Calculated mean nearest-neighbour distance and effective electron mass are given here for 19 crystals that contain caesium. The method is PBE, and the program is SIESTA.

| crystal | mean nearest-neighbour distance (Å) | electron mass (mₑ) |
|---|---|---|
| Cs2BrClO6 (Cm) | 1.947 | 1.054 |
| Cs2CuAuO2 (C2/m) | 2.276 | 1.249 |
| Cs2NaYF6 (Fm-3m) | 2.417 | 0.451 |
| CsCdF3 (cubic perovskite) | 2.464 | 0.394 |
| CsBrF (I4/mmm) | 2.599 | 1.504 |
| Cs2S3 (Cmc2_1) | 2.651 | 0.648 |
| Cs2AlInBr2Cl4 (I4/mmm) | 2.760 | 0.385 |
| Cs2AlInBr4Cl2 (I4/mmm) | 2.812 | 0.352 |
| CsAgCl2 (Cmcm) | 2.822 | 0.390 |
| CsYCdTe2Se (Cmcm) | 2.994 | 0.335 |
| Cs2Y2Cd2Te5Se (Amm2) | 3.022 | 0.365 |
| Cs2SnPbICl5 (Pmmm) | 3.070 | 0.253 |
| Cs4TiSnI12 (R-3m) | 3.150 | 0.333 |
| Cs2Pb2Br3Cl3 (P-4m2) | 3.155 | 0.251 |
| Cs2SnPbI3Cl3 (Pmmm) | 3.171 | 0.197 |
| Cs4HfSnI12 (R-3m) | 3.186 | 0.350 |
| CsSnI3 (P4/mbm) | 3.349 | 0.131 |
| CsPbI3 (P4/mbm) | 3.395 | 0.198 |
| Cs2BrCl (C2/m) | 3.559 | 0.390 |

The effective electron mass ranges from 0.131 mₑ for CsSnI3 to 1.504 mₑ for CsBrF. Crystals with a larger effective electron mass mostly have a smaller mean nearest-neighbour distance. The rule has exceptions. One exception is Cs2BrCl. Its effective electron mass of 0.390 mₑ exceeds the 0.253 mₑ of Cs2SnPbICl5. Its mean nearest-neighbour distance, 3.559 Å, is nevertheless larger than the 3.070 Å of Cs2SnPbICl5. Compare CsCdF3 and Cs2BrCl. Their effective electron mass is almost equal: 0.394 mₑ and 0.390 mₑ. Their mean nearest-neighbour distance is not: 2.464 Å and 3.559 Å. The 6 crystals that contain iodine have a mean effective electron mass of 0.244 mₑ. For the others the mean is 0.598 mₑ.